Outward shift of the neighbours, maximum shift of a host atom and defect formation energy for a set of germanium vacancies

The following 15 germanium vacancies were calculated with SevenNet-l3i5 in SevenNet, and the table gives their outward shift of the neighbours, maximum shift of a host atom and defect formation energy.

| crystal | crystal structure | defect | mean outward shift of neighbours (Å) | max. shift of a host atom (Å) | defect formation energy (eV) |
|---|---|---|---|---|---|
| Si3Ge5Sn2 | Cm | Ge vacancy (site 4 of 5), cell of 29 atoms | -0.63 | 2.2 | 1.6 |
| SiGe2 | P3m1 | Ge vacancy (next to 1 Ge and 3 Si), cell of 23 atoms | -0.60 | 2.1 | 1.7 |
| Si3Ge2Sn | Imm2 | Ge vacancy (next to 2 Ge and 2 Si), cell of 29 atoms | -0.59 | 2.1 | 1.1 |
| SrGe2PbO6 | P4/mmm | Ge vacancy, cell of 29 atoms | 0.27 | 0.8 | 4.5 |
| Si3Ge13 | Cm | Ge vacancy (site 1 of 10), cell of 31 atoms | -0.33 | 0.5 | 1.7 |
| SiGe7 | Cmm2 | Ge vacancy (site 3 of 5), cell of 31 atoms | -0.39 | 0.4 | 1.9 |
| SiGe | P-3m1 | Ge vacancy (next to 4 Ge), −1.2% biaxial strain in the (0001) plane, cell of 31 atoms | -0.38 | 0.4 | 1.0 |
| Si4Ge6SnPb | Pm | Ge vacancy (site 6 of 6), cell of 23 atoms | -0.30 | 0.4 | 1.7 |
| Si5Ge3 | P3m1 | Ge vacancy (site 1 of 3), cell of 31 atoms | -0.30 | 0.3 | 2.6 |
| Ge3SnO8 | Immm | Ge vacancy (site 2 of 2), cell of 35 atoms | 0.13 | 0.2 | 11.2 |
| Ti3GeO8 | C2/m | Ge vacancy, cell of 47 atoms | 0.19 | 0.2 | 9.2 |
| MoSiGe | Pmn2_1 | Ge vacancy (10-fold site), cell of 23 atoms | -0.01 | 0.1 | 1.9 |
| Si2GeN4 | Cc | Ge vacancy, cell of 27 atoms | 0.06 | 0.1 | 7.8 |
| SiGeO4 | Cmmm | Ge vacancy, +2% biaxial strain in the (001) plane, cell of 23 atoms | 0.09 | 0.1 | 10.7 |
| Ge3N4 | I-43d | Ge vacancy, cell of 27 atoms | 0.05 | 0.1 | 8.2 |

There is a tendency for the defect formation energy to be higher in crystals whose outward shift of the neighbours is larger, with some exceptions. A counterexample is the Ge vacancy in SrGe2PbO6 against the Ge vacancy in SiGeO4: its outward shift of the neighbours is larger (0.27 Å against 0.09 Å), but its defect formation energy of 4.5 eV is lower than the 10.7 eV of the Ge vacancy in SiGeO4. The highest defect formation energy in the table belongs to the Ge vacancy in Ge3SnO8 (11.2 eV), the lowest to the Ge vacancy in SiGe (1.0 eV). Splitting the table by whether the crystals contain oxygen gives mean defect formation energies of 8.9 eV for those 4 crystals and 2.8 eV for the others. Energies are for neutral defects, with the pure elements as the source and sink of exchanged atoms.